### Data brief on films that contain gallium: minimum direct gap and mean nearest-neighbour distance

Below are the minimum direct gap and mean nearest-neighbour distance of 16 films that contain gallium, each calculated with PBEsol using GPAW.

| crystal | crystal structure | film | minimum direct gap (eV) | mean nearest-neighbour distance (Å) |
|---|---|---|---|---|
| AlGa4As5(100) | I-4 | 18.0 Å | 1.0 | 2.4766 |
| GaAlSb2(11-20) | R3m | 4.3 Å | 1.4 | 2.6086 |
| Al3Ga2InAs6(010) | Cm | 12.2 Å | 1.2 | 2.4622 |
| Ga5SbAs4(100) | Imm2 | 8.1 Å | 0.9 | 2.4695 |
| LiGaSeS(100) | Pmn2_1 | 3.9 Å | 2.6 | 2.3473 |
| AlGa2As3(100) | Imm2 | 4.0 Å | 1.8 | 2.4065 |
| AlGa2Bi3(100) | I-4m2 | 9.0 Å | 0.2 | 2.7349 |
| GaAlAs2(010) | Pmc2_1 | 20.8 Å | 1.1 | 2.4443 |
| GaP(11-20) | wurtzite | 3.9 Å | 2.0 | 2.3076 |
| GaAuTeSe(11-20) | R3m | 4.3 Å | 1.6 | 2.4862 |
| NaLiGa2Te4(100) | I-4 | 6.8 Å | 1.4 | 2.6247 |
| Ga2Cu2Te3Se(110) | – | 8 Å, Se at the surface | 1.0 | 2.4607 |
| AlGa2As2P(11-20) | P3m1 | 4.0 Å | 1.8 | 2.3631 |
| Ga3SbAs2(010) | Imm2 | 12.3 Å | 0.7 | 2.4930 |
| AlGa2Sb2As(100) | Imm2 | 8.5 Å | 0.5 | 2.5497 |
| Ga3AlAs4(11-20) | P3m1 | 8.0 Å | 1.6 | 2.4353 |

As a rule, the minimum direct gap is smaller where the mean nearest-neighbour distance is larger, with some exceptions. Compare NaLiGa2Te4(100) with Ga5SbAs4(100): NaLiGa2Te4(100) has the larger mean nearest-neighbour distance (2.6247 Å versus 2.4695 Å), but a minimum direct gap (1.4 eV) that is larger than that of Ga5SbAs4(100) (0.9 eV).

I find another exception in GaAuTeSe(11-20) and GaAlAs2(010): GaAuTeSe(11-20) has the larger mean nearest-neighbour distance of the two (2.4862 Å versus 2.4443 Å) and still shows a larger minimum direct gap (1.6 eV versus 1.1 eV). The 4 crystals that contain antimony have a mean minimum direct gap of 0.9 eV. The others average 1.4 eV.